## Calculated change in volume per atom and substitution energy for point defects in crystals that contain indium

Here we give calculated change in volume per atom and substitution energy for 14 point defects in crystals that contain indium. All values come from PBE runs in VASP.

| crystal | crystal structure | defect | change in volume (%) | substitution energy (eV) |
|---|---|---|---|---|
| Al3GaIn2N6 | P3m1 | Cd-doped, cell of 48 atoms | 1.3 | 3.323 |
| InBP2 | P-4m2 | Sn-doped, cell of 32 atoms | 0.0 | 0.938 |
| Ga5InN6 | R3 | C-doped, cell of 24 atoms | 0.8 | 3.016 |
| InAg3 | Cu3Au type | Sn-doped, cell of 32 atoms | 0.6 | 0.157 |
| InN | zinc blende | C-doped, cell of 32 atoms | 0.5 | 2.815 |
| Ga2InAs3 | P3m1 | Sn-doped, cell of 36 atoms | 1.2 | 1.516 |
| GaInP2 | P-4m2 | Sn-doped, cell of 32 atoms | 1.0 | 1.172 |
| Al2GaInN4 | P3m1 | Y-doped, cell of 32 atoms | 0.8 | -2.768 |
| InGaZnO4 | R3m | Pb-doped, cell of 28 atoms | 5.0 | 3.633 |
| Sc2InN3 | P-3m1 | O-doped, cell of 24 atoms | 0.0 | -2.534 |
| GaInSbAs | P3m1 | Se-doped, cell of 36 atoms | -0.3 | -0.358 |
| GaIn2P3 | P3m1 | Ge-doped, cell of 24 atoms | -0.7 | 0.935 |
| Sc3InN4 | Fmmm | O-doped, cell of 32 atoms | -0.2 | -2.763 |
| Sc2GaInO6 | R3 | Cd-doped, cell of 40 atoms | 2.5 | 3.702 |

Of all entries, Pb-doped InGaZnO4 has the largest change in volume per atom, at 5.0 %, and Ge-doped GaIn2P3 the smallest, at -0.7 %. Broadly, a higher substitution energy goes with a larger change in volume per atom in this set. Ge-doped GaIn2P3 runs against this trend: its substitution energy is higher than that of Y-doped Al2GaInN4 (0.935 eV against -2.768 eV), yet its change in volume per atom, at -0.7 %, is smaller than the 0.8 % of Y-doped Al2GaInN4. With almost equal substitution energies, 3.633 eV for Pb-doped InGaZnO4 and 3.702 eV for Cd-doped Sc2GaInO6, the two still differ clearly in change in volume per atom: 5.0 % against 2.5 %. Each defect is neutral, with its energy given for atoms exchanged with the pure elements.